## Calculated values for films with (11-20) faces: work function and maximum atomic spin moment

Here we turn to 12 films with (11-20) faces. Their work function and maximum atomic spin moment, as listed in the table, come from calculations with PBEsol performed in GPAW 26.7.0.

| crystal | crystal structure | film | work function (eV) | max. spin moment of an atom (μB) |
|---|---|---|---|---|
| CsVBr3(11-20) | P6_3/mmc | 14.9 Å | 3.02 | 2.5 |
| SrMn2P2(11-20) | P-3m1 | 5.7 Å | 3.18 | 2.6 |
| CrTe(11-20) | NiAs type | 6.1 Å | 4.31 | 3.3 |
| CoAg(11-20) | R-3m | 9.3 Å | 4.36 | 1.9 |
| Cr2SbTe(11-20) | P-6m2 | 4.0 Å | 4.55 | 3.0 |
| CoRh(11-20) | WC type | 6.5 Å | 4.55 | 2.0 |
| CoNiRu(11-20) | P3m1 | 5.1 Å | 4.58 | 1.7 |
| MnNiTe2(11-20) | R-3m | 7.6 Å | 4.58 | 3.9 |
| NiPd(11-20) | R-3m | 6.6 Å | 4.64 | 0.9 |
| MnSiSb2(11-20) | P3m1 | 4.0 Å | 4.65 | 4.1 |
| FeNiPt(11-20) | P3m1 | 5.3 Å | 4.79 | 3.0 |
| FePt(11-20) | R-3m | 8.1 Å | 4.84 | 3.0 |

Within this set, MnSiSb2(11-20) shows the largest maximum atomic spin moment and NiPd(11-20) the smallest. Across these crystals, work function and maximum atomic spin moment appear to vary independently of one another. Of the crystals listed, 3 contain manganese. Their mean maximum atomic spin moment is 3.5 μB, against 2.4 μB for the remainder.